# Calculated densities for crystals of space group P-3m1 that contain oxygen

The table below lists the densities of 11 crystals of space group P-3m1 that contain oxygen, calculated with LAK in VASP 6.6.1. We should add that the mean atomic mass does not come from the calculations, since it is fixed by the chemical formula alone.

| crystal | mean atomic mass (u) | density (g/cm³) |
|---|---|---|
| K3NaS2O8 | 23.7 | 2.8 |
| Li2ScRhO4 | 28.2 | 3.8 |
| ScAl2InO6 | 31.0 | 4.8 |
| SnSiO4 | 35.1 | 2.7 |
| K3NaTe2O8 | 37.4 | 3.6 |
| HfSiO4 | 45.1 | 3.4 |
| Y2O3 | 45.2 | 5.4 |
| La2O3 | 65.2 | 6.4 |
| La2SO2 | 68.4 | 5.6 |
| Cd3SeO2 | 74.7 | 7.3 |
| Ba3SeO2 | 87.2 | 5.5 |

On the whole, crystals with a higher density also tend to have a higher mean atomic mass, although the trend is not without exceptions. Looking closely, ScAl2InO6 and HfSiO4 do not fit the pattern. The density is 4.8 g/cm³ for ScAl2InO6 and 3.4 g/cm³ for HfSiO4, while the mean atomic mass is 31.0 u for ScAl2InO6 and 45.1 u for HfSiO4, so the mean atomic mass of ScAl2InO6 is lower.

Although the atoms of HfSiO4 are heavier, it is the less dense of the two, because they take up more room: 22.167 Å³ per atom against 10.814 Å³ for ScAl2InO6. Since density is the mean atomic mass divided by the volume per atom, this larger volume accounts for the result. Compare Y2O3 with Ba3SeO2: their density is almost the same, 5.4 g/cm³ against 5.5 g/cm³, while their mean atomic mass stands well apart, 45.2 u against 87.2 u. In the table, Cd3SeO2 has the highest density and SnSiO4 the lowest, with values of 7.3 g/cm³ and 2.7 g/cm³ respectively.